## Computed density and volume per atom for crystals that contain niobium

Below are 10 crystals that contain niobium with their density and volume per atom. We computed them with PBEsol, using VASP.

| crystal | density (g/cm³) | volume per atom (Å³) |
|---|---|---|
| Hf4Nb2CN5 (P-3m1) | 12.179 | 11.16 |
| Nb3Pd4 (I4/mmm) | 10.505 | 15.91 |
| LuNbC2 (R-3m) | 9.859 | 12.29 |
| Ta3NbSe6 (Pm) | 9.490 | 19.41 |
| HfNb4VN6 (P3m1) | 9.206 | 10.30 |
| NbWSi2Ge2 (C2/m) | 9.042 | 14.64 |
| TaNb7C8 (Fmm2) | 8.489 | 11.34 |
| NbAgSi2 (P4/nmm) | 7.000 | 15.24 |
| ZrTiNb2O8 (I4/mmm) | 6.234 | 10.05 |
| K3TaNb2O9 (Cmmm) | 5.483 | 12.68 |

In this set, the volume per atom does not follow the density in any clear way. We get density from the mean atomic mass over the volume per atom. For u and Å³, the factor 1.6605 converts the result to g/cm³. HfNb4VN6 and NbWSi2Ge2 match closely in density, at 9.206 g/cm³ and 9.042 g/cm³. In volume per atom they differ clearly, at 10.30 Å³ and 14.64 Å³.